# Reading a table of crystals of space group R-3 that contain selenium: volume per atom, band gap, Poisson's ratio and density

Here 9 crystals of space group R-3 that contain selenium are set out with their volume per atom, band gap, Poisson's ratio and density. None of these figures is measured: each was computed with PBEsol in VASP. It is usual for band gaps from PBEsol to fall below the measured values.

```
crystal,volume per atom (Å³),band gap (eV),Poisson's ratio,density (g/cm³)
Mg6WSeO12,10.5,2.785,0.27,4.7
PdPt3Se8,19.3,0.000,0.37,9.5
MgSiSe3,21.0,0.715,0.30,4.6
Zn3CdSe8,21.2,0.642,0.32,6.1
MgTiSe3,21.7,0.231,0.31,4.7
MgGeSe3,22.2,0.000,0.34,5.0
ZnCd3Se8,23.0,0.514,0.34,6.2
MgHfSe3,23.4,1.140,0.31,6.3
MgSnSe3,24.3,0.147,0.34,5.2
```

Of all the crystals listed, PdPt3Se8 has the highest Poisson's ratio (0.37) and Mg6WSeO12 the lowest (0.27). As a general tendency, where the Poisson's ratio is higher, the band gap is smaller. Compare Zn3CdSe8 with MgTiSe3: Zn3CdSe8 has the higher Poisson's ratio, 0.32 as against 0.31, and yet its band gap (0.642 eV) is larger than that of MgTiSe3 (0.231 eV).